Below are formation energy, shear modulus, elastic constant C33 and volume per atom for 15 crystals of three elements. All values come from PBE calculations run in the unnamed code.

```
crystal,structure,formation energy (eV/atom),shear modulus (GPa),C33 (GPa),volume per atom (Å³)
Zr2CN,P4/mmm,-1.3783,174,505.89,12.582
TaAgS3,R3c,-0.5535,18,87.06,20.666
RbNiCl3,P6_3/mmc,-1.2299,4,49.76,26.176
LaY4N5,R-3m,-1.5866,105,305.29,15.498
GaIn4As5,I-4m2,-0.2482,27,74.88,28.385
Si3Ge2C,P3m1,0.3333,56,231.85,17.881
Ag3Br2Cl,P-3m1,-0.4041,8,48.41,23.957
In3Sb2As,I-4m2,-0.1430,21,58.12,34.138
Hf3Sn3N8,P-6,-0.5397,25,240.99,17.209
Ga2PN,P3m1,-0.1728,54,234.60,16.127
LiAuO,I4/mmm,-0.9886,23,80.64,13.855
HfMoN2,P-3m1,-0.7908,190,677.27,11.031
TaSiC2,P-4m2,0.1742,61,326.13,12.497
Ni2AuSn,P4/mmm,-0.0897,41,167.52,14.958
TiSi2C3,I-4m2,-0.1289,86,319.42,11.412
```

For most crystals, the higher the shear modulus, the higher the elastic constant C33. The trend does not always hold. LaY4N5 has a higher shear modulus than TaSiC2 (105 GPa against 61 GPa), yet its elastic constant C33 is lower: 305.29 GPa compared with 326.13 GPa. A further case is GaIn4As5 against TaAgS3. Although GaIn4As5 has the higher shear modulus (27 GPa versus 18 GPa), its elastic constant C33 is lower, at 74.88 GPa compared with 87.06 GPa for TaAgS3.